Comparison of crystals that contain ruthenium by calculated elastic constant C12 and longitudinal speed of sound

Calculations with SevenNet-l3i5 in SevenNet 0.13.0 were carried out for 10 crystals that contain ruthenium. The resulting elastic constant C12 and longitudinal speed of sound are summarized in the table. These calculations leave open whether every crystal listed can actually be prepared. Some of them exist only on paper.

\begin{tabular}{lrr}
\hline
crystal & C12 (GPa) & longitudinal speed of sound (km/s) \\
\hline
NbAgRu2 (Heusler) & 198 & 5.03 \\
Al4CoNiRu2 (I4/mmm) & 157 & 6.29 \\
RuSi (P2\_13) & 108 & 5.03 \\
CuPtIrRu (P4mm) & 130 & 4.16 \\
TiRuCN (P4/mmm) & 285 & 7.16 \\
Ti3Ru5 (Im-3m) & 207 & 6.07 \\
Al2Cu3Ru3 (R-3m) & 141 & 4.89 \\
NiPtRu2Si8 (R3m) & 136 & 5.35 \\
NbRuPb2O6 (P4/mmm) & 97 & 5.31 \\
ZrRu3B2 (P6/mmm) & 201 & 6.40 \\
\hline
\end{tabular}

Values of the longitudinal speed of sound range from 4.16 km/s for CuPtIrRu to 7.16 km/s for TiRuCN. In most cases, the longitudinal speed of sound is higher where the elastic constant C12 is higher. An exception to this tendency is provided by Al2Cu3Ru3 and NbRuPb2O6: Al2Cu3Ru3 has the higher elastic constant C12 of the two (141 GPa against 97 GPa), yet its longitudinal speed of sound (4.89 km/s) is lower than that of NbRuPb2O6 (5.31 km/s). The crystals NbAgRu2 and ZrRu3B2 have nearly the same elastic constant C12 (198 GPa and 201 GPa) but clearly different longitudinal speeds of sound (5.03 km/s and 6.40 km/s).